Calculated values of the shear modulus, mean nearest-neighbour distance, density and bulk modulus are reported here for 6 crystals that contain lead. All calculations were carried out in UPET at the PET-MAD-S 1.6 level. It is not shown by calculations of this kind whether all of these crystals can be made, and some of them exist only on paper.

```
crystal	structure	shear modulus (GPa)	mean nearest-neighbour distance (Å)	density (g/cm³)	bulk modulus (GPa)
CsKPb2Br6	Amm2	6.56	3.11	4.5	19.3
Pb3Te2S	I4/mmm	20.38	3.08	7.8	41.4
Pb3Se2S	Immm	23.67	3.03	7.8	50.2
Pb2SeS	Imma	24.62	3.02	7.7	51.8
Pb12TeSeS10	C2/m	25.84	2.99	7.5	53.4
MgPb2SeS2	P3m1	29.07	2.84	6.6	58.1
```

Of all entries, CsKPb2Br6 has the largest mean nearest-neighbour distance, at 3.11 Å, while MgPb2SeS2 has the smallest, at 2.84 Å. When the crystals are sorted by shear modulus, their order is exactly the reverse of the order by mean nearest-neighbour distance.